Crystals that contain tin and their calculated effective electron mass and volume per atom

The table below contains 10 crystals that contain tin, together with their effective electron mass and volume per atom as calculated in VASP 6.6.1 with PBEsol. It should be borne in mind that such calculations do not establish whether every one of these crystals can be made. Some are known only on paper.

| crystal | electron mass (mₑ) | volume per atom (Å³) |
|---|---|---|
| HfSi2SnO8 (Cm) | 0.396 | 10.1 |
| HfSiGeSnO8 (Pmmm) | 0.314 | 10.6 |
| Si3Sn3N8 (C2) | 0.251 | 12.1 |
| SiGeSn2N4 (Pmc2_1) | 0.287 | 13.2 |
| BaMgSn2O6 (P4/mmm) | 0.188 | 13.3 |
| ZrGe2SnO6 (I4mm) | 0.566 | 13.5 |
| CsRbSnF6 (P-3m1) | 0.660 | 18.0 |
| Si4GeSn (C222_1) | 0.264 | 22.5 |
| Cs4GeSnCl12 (R-3m) | 0.602 | 30.2 |
| CsRbSn2Cl6 (P4/mmm) | 0.133 | 33.2 |

The volume per atom ranges from 10.1 Å³ for HfSi2SnO8 to 33.2 Å³ for CsRbSn2Cl6. Knowing the volume per atom of a crystal in this table gives no clear indication of its effective electron mass. For BaMgSn2O6 and ZrGe2SnO6, the volume per atom is nearly equal (13.3 Å³ and 13.5 Å³), while the effective electron mass differs markedly (0.188 mₑ and 0.566 mₑ).